Calculated minimum optical phonon frequency, maximum zone-centre phonon frequency without LO shift, volume per atom and effective hole mass: crystals of space group R3

12 crystals of space group R3, minimum optical phonon frequency, maximum zone-centre phonon frequency without LO shift, volume per atom and effective hole mass. All values calculated with PBEsol in Quantum ESPRESSO.

| crystal | min. optical phonon at Γ (cm⁻¹) | max. phonon at Γ, no LO shift (cm⁻¹) | volume per atom (Å³) | hole mass (mₑ) |
|---|---|---|---|---|
| MgZn2O3 | 106 | 550.7 | 11.8 | 0.7 |
| ScAl2InSe6 | 72 | 307.0 | 22.4 | 0.8 |
| CsHgAs3O6 | 44 | 799.3 | 20.0 | 0.9 |
| ScAl2InS6 | 95 | 363.3 | 19.1 | 1.0 |
| ScAl3O6 | 241 | 710.0 | 9.2 | 1.2 |
| B6PN5 | 372 | 1089.5 | 6.8 | 1.2 |
| AlGa3O6 | 167 | 689.6 | 9.4 | 1.4 |
| Zr3Si3N8 | 111 | 888.7 | 11.6 | 1.5 |
| LiTa2HO6 | -1395 | 1172.7 | 10.9 | 2.1 |
| Li2TaPO6 | 186 | 932.3 | 8.9 | 2.3 |
| La4Y2O9 | 88 | 543.5 | 15.1 | 2.4 |
| Mg2VBO6 | 210 | 1126.8 | 9.5 | 2.5 |

In most cases, the larger the volume per atom, the lower the minimum optical phonon frequency. One exception: ScAl2InS6, with volume per atom 19.1 Å³, has a minimum optical phonon frequency of 95 cm⁻¹, while LiTa2HO6, with volume per atom 10.9 Å³, has -1395 cm⁻¹. So ScAl2InS6 has the larger volume per atom but its minimum optical phonon frequency is higher. Minimum optical phonon frequency ranges from -1395 cm⁻¹ for LiTa2HO6 to 372 cm⁻¹ for B6PN5.

Phonon frequencies are listed with imaginary values shown as negative numbers. Any negative value therefore indicates that the structure is unstable in this form. Whether each crystal can be synthesized is not established by these calculations, and some are known only on paper.